### Values of density of states near the Fermi level and degree of spin polarisation near the Fermi level in crystals that contain vanadium

The table covers 9 crystals that contain vanadium. Their density of states near the Fermi level and degree of spin polarisation near the Fermi level were obtained from calculations with AM05 in SIESTA. The mean atomic mass follows directly from the composition and is not a calculated quantity.

| crystal | mean atomic mass (u) | DOS within 0.2 eV of the Fermi level (states/eV per atom) | degree of spin polarisation (%) |
|---|---|---|---|
| VFe (CsCl type) | 53 | 1.3 | 61 |
| ZrVW2Si4 (Pm) | 78 | 0.7 | 7 |
| VGeSn (Fdd2) | 81 | 0.7 | 31 |
| V2Sb2P3Cl3 (Pmm2) | 54 | 0.7 | 44 |
| LaVO3 (R-3c) | 48 | 0.6 | 85 |
| HfTi2VN4 (P2/m) | 48 | 0.5 | 0 |
| VSnS4 (Cmmm) | 50 | 0.5 | 61 |
| VBO3 (R-3c) | 22 | 0.4 | 100 |
| VSnO4 (Cmmm) | 39 | 0.4 | 100 |

A higher degree of spin polarisation near the Fermi level mostly goes with a lower mean atomic mass. V2Sb2P3Cl3 has a higher degree of spin polarisation near the Fermi level than HfTi2VN4, 44 % against 0 %, but a higher mean atomic mass, 54 u against 48 u. This runs against the trend.